### Survey of point defects in crystals that contain platinum: density of states near the Fermi level and change in volume per atom

For 11 point defects in crystals that contain platinum, the density of states near the Fermi level and change in volume per atom were calculated with PBEsol, using VASP. The table collects the results.

| crystal | crystal structure | defect | DOS within 0.4 eV of the Fermi level (states/eV per atom) | change in volume (%) |
|---|---|---|---|---|
| Pt2SiGe | Pmma | 12.5% Ga | 0.16 | -0.33 |
| PdPt3Si4 | Pmc2_1 | 16.7% Ga | 0.32 | 1.43 |
| Al2Pt | antifluorite | Ag-doped, cell of 24 atoms | 0.38 | 0.88 |
| In2Pt | antifluorite | 6.25% Mg | 0.40 | -0.39 |
| PtBi2 | P31m | Ge-doped, cell of 27 atoms | 0.42 | -0.71 |
| PtBiTe | P2_13 | 12.5% W | 0.49 | -1.02 |
| SrPdPtAs2 | Cmme | Co-doped, cell of 30 atoms | 0.51 | -1.75 |
| ZnPt3 | Cu3Au type | Ir-doped, cell of 32 atoms | 0.75 | -0.17 |
| TiAlCoPt | Pmmm | 25% Ni | 0.87 | -1.62 |
| PtRu5 | Pmmn | 10% Ni | 1.03 | -1.37 |
| Pt | fcc | 12.5% Ni | 1.43 | -3.18 |

As a rule, though not without exceptions, a larger change in volume per atom goes with a lower density of states near the Fermi level in this table. The tendency does not hold for Ir-doped ZnPt3 and Ge-doped PtBi2. The change in volume per atom of Ir-doped ZnPt3 is larger (-0.17 % against -0.71 %), but its density of states near the Fermi level is higher (0.75 states/eV per atom against 0.42 states/eV per atom). The density of states near the Fermi level ranges from 0.16 states/eV per atom for Pt2SiGe with 12.5% Ga to 1.43 states/eV per atom for Pt with 12.5% Ni.